## Band gaps of crystals that contain indium

We run AM05 calculations in Elk on 9 crystals that contain indium and collect their band gaps in the table below. We take the crystal structures as relaxed beforehand with PBEsol, and compute everything here on top of them. Unlike the other columns, the mean atomic mass follows from the formula rather than from the calculations.

| crystal | structure | band gap (eV) | mean atomic mass (u) |
|---|---|---|---|
| InSb | rock salt | 0.00 | 118 |
| InNi2Au2Pd2Ge | P3m1 | 0.00 | 114 |
| In4SbP3 | I-42m | 0.24 | 84 |
| In2CS | P3m1 | 0.00 | 68 |
| Al2InAs3 | I-4m2 | 1.05 | 66 |
| Mn3InN | Pm-3m | 0.00 | 59 |
| YInN2 | R-3m | 1.69 | 58 |
| YScInN3 | P3m1 | 1.11 | 48 |
| Al3InN4 | P3m1 | 1.47 | 31 |

If we compare any two crystals, the one with the higher mean atomic mass most often has the smaller band gap. Take In4SbP3 and Mn3InN. The mean atomic mass of In4SbP3 is higher, 84 u against 59 u, but its band gap, 0.24 eV, is larger than that of Mn3InN, 0.00 eV.

The 4 crystals that contain nitrogen have a mean band gap of 1.07 eV, and the others have one of 0.26 eV. Mn3InN and YInN2 have almost the same mean atomic mass, 59 u and 58 u, but their band gap differs clearly: 0.00 eV against 1.69 eV.

AM05 tends to give band gaps that are smaller than measured.